## Table: effective hole mass, effective electron mass and band gap of crystals of four elements

Runs in Quantum ESPRESSO with PBEsol gave the effective hole mass, effective electron mass and band gap of the 16 crystals of four elements listed in the table. Mean atomic masses were taken from the formulas, not from the calculations. Some of these crystals exist only on paper. Calculations of this kind gave no indication whether all of them can be made.

```
crystal      structure  mean atomic mass (u)  hole mass (mₑ)  electron mass (mₑ)  band gap (eV)
Zn4Te2SeS           Pm                    78             0.2               0.103          0.336
Mg3CdH5F3         Amm2                    21             1.0               0.483          2.561
AlB3P2N2          P3m1                    19             0.4               0.415          0.803
YScAl2N4          Fmmm                    30             0.4               0.370          0.671
Ba2WPbO6          I4/m                    76             0.4               0.659          1.970
ScAl2InN4           Cm                    34             1.3               0.262          2.039
Zr2HfSi3O12         P2                    35             2.4               0.620          4.789
Ti2GeSnO8          P-1                    35             1.9               1.058          1.583
Al2Ga2SiO8        C2/m                    27             3.3               0.379          3.366
AlGaIn3P5          R3m                    60             0.2               0.100          0.769
AlCuAsCl           R3m                    50             0.3               0.187          0.968
AlGa3In4N8         P-4                    50             0.2               0.080          0.567
ZnGaTlO4           R3m                    58             0.6               0.125          0.419
LaSc5GaN7           Cm                    38             0.7               0.299          0.409
AlGaTlP3          P3m1                    66             0.1               0.070          0.498
Al3Ga3InSb7         Cm                    90             0.1               0.033          0.437
```

The table showed a tendency for the effective electron mass to be larger in crystals whose effective hole mass was larger. One case ran the other way: ScAl2InN4, with the larger effective hole mass (1.3 mₑ against 0.4 mₑ for Ba2WPbO6), had an effective electron mass of 0.262 mₑ, smaller than the 0.659 mₑ of Ba2WPbO6.

Averaged over the 5 crystals that contain oxygen, the effective electron mass was 0.568 mₑ, against 0.218 mₑ for the rest. The effective electron mass ranged from 0.033 mₑ for Al3Ga3InSb7 up to 1.058 mₑ for Ti2GeSnO8.